Calculated values: minimum direct gap and volume per atom of crystals that contain molybdenum

For 14 crystals that contain molybdenum, the table gives the minimum direct gap and volume per atom as calculated with rev-vdW-DF2 in CP2K. Calculations of this kind do not establish that each of these crystals can be prepared, and some are purely hypothetical.

| crystal | structure | minimum direct gap (eV) | volume per atom (Å³) |
|---|---|---|---|
| WMo3Te8 | Pmm2 | 0.830 | 26.439 |
| WMoTe3S | P3m1 | 0.378 | 24.038 |
| W3MoTe8 | Imm2 | 0.896 | 26.542 |
| WMo3S8 | Pmm2 | 1.456 | 18.095 |
| WMoO4 | Cm | 1.351 | 11.327 |
| WMoSe2S2 | Pm | 1.300 | 19.581 |
| MoS2 | R3m | 1.710 | 18.030 |
| MoTe2 | P6_3/mmc | 0.957 | 26.500 |
| W2Mo2Te7Se | Pm | 0.799 | 26.092 |
| WMoTeS3 | P3m1 | 0.924 | 19.935 |
| W3MoSe8 | Pmm2 | 1.123 | 21.014 |
| WMoO6 | Pmc2_1 | 2.169 | 12.680 |
| MoO3 | Pnma | 2.595 | 12.856 |
| Mo2SeS3 | Pmn2_1 | 1.359 | 18.869 |

As a tendency, a smaller volume per atom is found together with a larger minimum direct gap. Compared with WMoTe3S, W3MoTe8 has the larger minimum direct gap (0.896 eV against 0.378 eV), yet its volume per atom is larger, at 26.542 Å³ against 24.038 Å³.

Among these crystals, W3MoTe8 has the largest volume per atom, at 26.542 Å³, and WMoO4 the smallest volume per atom, at 11.327 Å³. Nearly equal minimum direct gap does not imply similar volume per atom: WMoO4 and Mo2SeS3 have 1.351 eV and 1.359 eV, but 11.327 Å³ and 18.869 Å³. For the 3 crystals that contain oxygen, the mean volume per atom is 12.288 Å³, compared with 22.285 Å³ for the rest.